The following table contains calculated values: the mean nearest-neighbour distance and minimum direct gap of 10 sheets that contain tellurium, obtained with PBEsol in VASP 6.6.1.

\begin{tabular}{lrr}
\hline
crystal & mean nearest-neighbour distance (Å) & minimum direct gap (eV) \\
\hline
GaBiTe3 & 2.73 & 0.22 \\
Sc2TeSe2 & 2.72 & 0.98 \\
KSbTeSe & 2.79 & 0.60 \\
AlSbTe3 & 2.86 & 1.08 \\
InTe & 2.80 & 1.66 \\
Ga8Te2Se5S & 2.45 & 1.71 \\
InBi3Te6 & 3.01 & 1.03 \\
P2Te2Se & 2.68 & 0.66 \\
InSbTe2S & 2.83 & 0.88 \\
InBi2Sb3Te9 & 3.00 & 0.82 \\
\hline
\end{tabular}

The mean nearest-neighbour distance is largest for InBi3Te6, at 3.01 Å, and smallest for Ga8Te2Se5S, at 2.45 Å. In this table, the minimum direct gap and the mean nearest-neighbour distance show no clear relation.